Table of crystals that contain arsenic with density and volume per atom

We calculated the density and volume per atom of 10 crystals that contain arsenic. The method was revPBE+D3(BJ). The calculations ran in VASP 6.6.1. The mean atomic mass comes from the formula alone. No calculation was needed for it.

| crystal | structure | density (g/cm³) | volume per atom (Å³) | mean atomic mass (u) |
|---|---|---|---|---|
| In3Sb2As | Imm2 | 5.7 | 32.41 | 110.5 |
| Ga3Sb2As | Imm2 | 5.5 | 26.36 | 87.9 |
| GaInAs2 | P-4m2 | 5.5 | 25.33 | 83.6 |
| BAs | wurtzite | 5.3 | 13.38 | 42.9 |
| Al3GaIn2As3P3 | Cm | 4.2 | 22.83 | 58.2 |
| Al3Sb2As | Imm2 | 4.2 | 26.45 | 66.6 |
| AlB5As6 | P-6m2 | 4.1 | 18.04 | 44.2 |
| AlAs | zinc blende | 3.8 | 22.39 | 51.0 |
| Al4As3P | P-43m | 3.5 | 21.73 | 45.5 |
| Al2AsP | P-4m2 | 3.1 | 21.09 | 40.0 |

The volume per atom ranges from 13.38 Å³ for BAs to 32.41 Å³ for In3Sb2As. Crystals with a larger volume per atom mostly have a higher mean atomic mass as well. An exception is Al3Sb2As. Its volume per atom of 26.45 Å³ is larger than the 26.36 Å³ of Ga3Sb2As. Its mean atomic mass of 66.6 u is lower than the 87.9 u of Ga3Sb2As. Averaged over the 3 crystals that contain antimony, the volume per atom is 28.41 Å³. Averaged over the others, it is 20.68 Å³. Look at Al3Sb2As 26.45 Å³, Ga3Sb2As 26.36 Å³, In3Sb2As 32.41 Å³. Going down the group, the volume per atom neither rises nor falls throughout.